## Computed lattice parameter b and lattice parameter a of selected crystals of space group P2 that contain oxygen

For 7 crystals of space group P2 that contain oxygen, the lattice parameter b and lattice parameter a were computed with r2SCAN, using GPAW. The results are given in the table.

| crystal | b (Å) | a (Å) |
|---|---|---|
| ZrSiGeO6 | 6.128 | 5.3267 |
| HfSiGeO6 | 6.115 | 5.3341 |
| TiSiGeO6 | 5.940 | 5.2926 |
| MgCdW2O8 | 5.802 | 4.8544 |
| Hf2GeSnO8 | 5.556 | 4.7921 |
| HfGe2SnO8 | 5.533 | 4.5634 |
| Ge3SnO8 | 5.426 | 4.4262 |

The lattice parameter b ranges from 5.426 Å for Ge3SnO8 to 6.128 Å for ZrSiGeO6. Crystals with a larger lattice parameter a mostly have a larger lattice parameter b as well, though this is a tendency and not a strict rule.

HfSiGeO6 and ZrSiGeO6 go against this trend. HfSiGeO6 has the larger lattice parameter a of the two (5.3341 Å against 5.3267 Å), yet its lattice parameter b (6.115 Å) is smaller than that of ZrSiGeO6 (6.128 Å). If we separate out the 3 crystals that contain tin, their mean lattice parameter b comes to 5.505 Å, against 5.996 Å for the rest.